Below are calculated net spin moment per atom and work function for 14 films that contain nickel. The method throughout is AM05, and the code is SIESTA 5.4.2. Before these calculations, all structures had been relaxed with PBEsol.

| crystal | crystal structure | film | net moment per atom (μB) | work function (eV) |
|---|---|---|---|---|
| CoNi2Si3(010) | – | 10 Å, Co at the surface | 0.0 | 4.71 |
| VNiSi(110) | half-Heusler | 3.8 Å | 0.3 | 4.15 |
| Fe3CoNiPd(010) | Amm2 | 5.5 Å | 1.9 | 4.35 |
| MnCo2Ni2CuPt2(110) | – | 8 Å, Cu at the surface | 1.1 | 4.90 |
| Fe2Ni3Pd3(111) | – | 8 Å, Pd at the surface | 1.1 | 5.12 |
| Fe2Co3Ni3(111) | – | 8 Å, Co at the surface | 1.5 | 4.81 |
| MnInNi2(110) | Heusler | 6.3 Å | 1.1 | 4.32 |
| CoNi(10-10) | R-3m | 4.2 Å | 1.2 | 4.34 |
| MnNiTe2(11-20) | R-3m | 5.7 Å | 0.9 | 3.84 |
| NiPt(11-20) | WC type | 6.7 Å | 0.5 | 4.58 |
| NiCu(10-10) | R-3m | 4.3 Å | 0.2 | 4.71 |
| FeCo2Ni3(110) | P4mm | 5.2 Å | 1.4 | 4.55 |
| Fe3Ni2(100) | C2/m | 17.0 Å | 1.8 | 4.19 |
| FeNi(110) | P4/mmm | 5.2 Å | 1.7 | 4.30 |

- Of all the entries, Fe3CoNiPd(010) has the largest net spin moment per atom, at 1.9 μB, and CoNi2Si3(010) has the smallest, at 0.0 μB.
- We see no clear connection between the net spin moment per atom and the work function in these crystals.
- The mean net spin moment per atom is 1.6 μB among the 6 crystals that contain iron and 0.7 μB among the rest.